For 15 crystals of two elements, the mean nearest-neighbour distance and minimum direct gap were calculated with r2SCAN in the unnamed plane-wave code. The values are given below.

```
crystal             mean nearest-neighbour distance (Å)  minimum direct gap (eV)
AgCl (rock salt)                                 2.7725                    3.567
Al2S3 (Cc)                                       2.2226                    3.565
BeSe (NiAs type)                                 2.4579                    3.005
Cs2S (P6_3/mmc)                                  3.5440                    2.802
TiO2 (fluorite)                                  2.0757                    2.205
AlSb (zinc blende)                               2.6749                    2.033
WO3 (Pbcn)                                       1.7862                    1.906
In2O3 (Ia-3)                                     2.1405                    1.658
BSb (wurtzite)                                   2.2667                    1.505
RuP2 (Pnnm)                                      2.2768                    1.127
GaAs (zinc blende)                               2.4538                    0.960
ZrC (P6_3mc)                                     2.1952                    0.933
Si3As4 (P31c)                                    2.3585                    0.742
ThTe2 (Pnma)                                     3.2144                    0.413
Si5C7 (C2)                                       1.7524                    0.303
```

Of all entries, the minimum direct gap is largest for AgCl, at 3.567 eV, and smallest for Si5C7, at 0.303 eV. The mean nearest-neighbour distance is of no clear help in judging the minimum direct gap for these crystals. Similar mean nearest-neighbour distance, different minimum direct gap: Al2S3 has 2.2226 Å and 3.565 eV, ZrC has 2.1952 Å and 0.933 eV.